The table below lists the mean nearest-neighbour distance and density of states near the Fermi level of 9 crystals of three elements, all calculated with LDA in VASP.

| crystal | mean nearest-neighbour distance (Å) | DOS within 0.2 eV of the Fermi level (states/eV per atom) |
|---|---|---|
| In2Cu3Ag3 (Pm) | 2.68 | 0.3 |
| InCdAg (Fmmm) | 2.81 | 0.3 |
| HfInCu2 (Heusler) | 2.71 | 0.3 |
| PdPTe (Cm) | 2.46 | 0.4 |
| TaVC2 (P4/mmm) | 2.14 | 0.5 |
| PdPtSe2 (R3m) | 2.42 | 0.5 |
| HfMoN2 (P-6m2) | 2.17 | 0.6 |
| MnAlNi2 (Heusler) | 2.44 | 0.7 |
| CrNiAs (P-62m) | 2.31 | 0.9 |

The largest mean nearest-neighbour distance in the table belongs to InCdAg (2.81 Å), while TaVC2 has the smallest (2.14 Å). A larger mean nearest-neighbour distance usually goes together with a lower density of states near the Fermi level in this table. Not every pair follows this rule. With 2.44 Å against 2.14 Å, MnAlNi2 has a larger mean nearest-neighbour distance than TaVC2, but its density of states near the Fermi level is higher: 0.7 states/eV per atom compared with 0.5 states/eV per atom. Although PdPTe and MnAlNi2 are almost equal in mean nearest-neighbour distance, at 2.46 Å and 2.44 Å, their density of states near the Fermi level differs markedly: 0.4 states/eV per atom against 0.7 states/eV per atom.